### Elastic constant C33 and density of crystals that contain carbon

Using the unnamed code, I obtained the elastic constant C33 and density of 12 crystals that contain carbon at the PBEsol level. These calculated values are listed in the table.

| crystal | structure | C33 (GPa) | density (g/cm³) |
|---|---|---|---|
| Si14SnC | P-42m | 151.8 | 2.8 |
| K2PdC2 | P-3m1 | 281.8 | 3.0 |
| Zr3C | R-3c | 230.4 | 6.4 |
| ZrC | NiAs type | 347.8 | 6.7 |
| NbVC | I-4m2 | 262.0 | 6.8 |
| CrMo3C2N2 | P-6m2 | 866.0 | 8.5 |
| TiCdCo6C2 | P4/mmm | 426.4 | 8.6 |
| ZrNbRuC | P-6m2 | 416.3 | 8.6 |
| V3Ga2WC2 | P3m1 | 324.6 | 8.7 |
| YTaC2 | R-3m | 433.9 | 9.5 |
| Ta2Nb3MoC6 | P3m1 | 568.0 | 10.3 |
| TiTa2NbC4 | I-4m2 | 708.7 | 10.7 |

I observe a general tendency for the elastic constant C33 to be higher in crystals whose density is higher, with some exceptions. The trend breaks down for V3Ga2WC2 relative to CrMo3C2N2. Its density is higher, at 8.7 g/cm³ against 8.5 g/cm³, but its elastic constant C33 is lower, at 324.6 GPa against 866.0 GPa. I find the highest elastic constant C33 for CrMo3C2N2 (866.0 GPa) and the lowest elastic constant C33 for Si14SnC (151.8 GPa). I find a clear difference in elastic constant C33 between CrMo3C2N2 and ZrNbRuC, 866.0 GPa against 416.3 GPa, even though their densities are close at 8.5 g/cm³ and 8.6 g/cm³. The 3 crystals that contain tantalum have a mean elastic constant C33 of 570.2 GPa, compared with 367.5 GPa for the remaining ones. Whether all of these crystals can be prepared is not addressed by calculations of this type, and several of them have so far been proposed only on paper.